The Young's modulus, elastic constant C12 and longitudinal speed of sound in the following table are calculated values. They were obtained with SevenNet-l3i5 in SevenNet 0.13.0 for 14 crystals of space group R-3.

```
crystal,Young's modulus (GPa),C12 (GPa),longitudinal speed of sound (km/s)
LiNbS3,40,30.8,4.170
Al3GaSe6,58,48.9,4.155
Al3GaS6,88,54.8,6.129
MgRuO3,125,139.0,6.351
La2YAlO6,140,109.1,5.898
TaNbAg2O6,161,113.7,5.658
Li2NbBiO6,164,67.6,5.958
ZnIn2SiO6,168,137.4,5.959
Li2NbVO6,197,68.0,7.697
FeCo12Ir,202,83.9,4.938
ScAlO3,234,158.7,8.988
ScAl3O6,265,127.2,9.313
VAl3O6,270,174.4,9.412
Al3GaO6,270,128.3,8.666
```

The longitudinal speed of sound and the elastic constant C12 tend to move together in this table, although not every pair of crystals follows the pattern. One exception is Al3GaS6, whose longitudinal speed of sound of 6.129 km/s is higher than the 5.658 km/s of TaNbAg2O6, whilst its elastic constant C12, 54.8 GPa, is lower than 113.7 GPa.